# Table of minimum optical phonon frequency and volume per atom for crystals of space group Fm-3m

Calculations with PET-OMat-S in UPET supplied the minimum optical phonon frequency and volume per atom shown below for 7 crystals of space group Fm-3m.

| crystal | min. optical phonon at Γ (cm⁻¹) | volume per atom (Å³) |
|---|---|---|
| TaNi3 | 156 | 12.49 |
| Cu7W | 70 | 12.63 |
| Fe3Pb | 137 | 14.58 |
| Au3Si | -54 | 17.47 |
| Sc6Al2CN | 109 | 17.80 |
| Cs2MnTlF6 | -457 | 20.39 |
| Zn3WS6 | -203 | 21.47 |

At one end of the range stands Zn3WS6, with a volume per atom of 21.47 Å³. At the other stands TaNi3, with 12.49 Å³. Crystals with a higher minimum optical phonon frequency tend to have a smaller volume per atom, although the relation is not strict. The tendency does not hold for Fe3Pb and Cu7W. With a minimum optical phonon frequency of 137 cm⁻¹, Fe3Pb exceeds Cu7W (70 cm⁻¹), while its volume per atom of 14.58 Å³ is larger than the 12.63 Å³ of Cu7W.

In the table of phonon frequencies, a negative value denotes an imaginary frequency, which indicates that the structure is not stable in this form.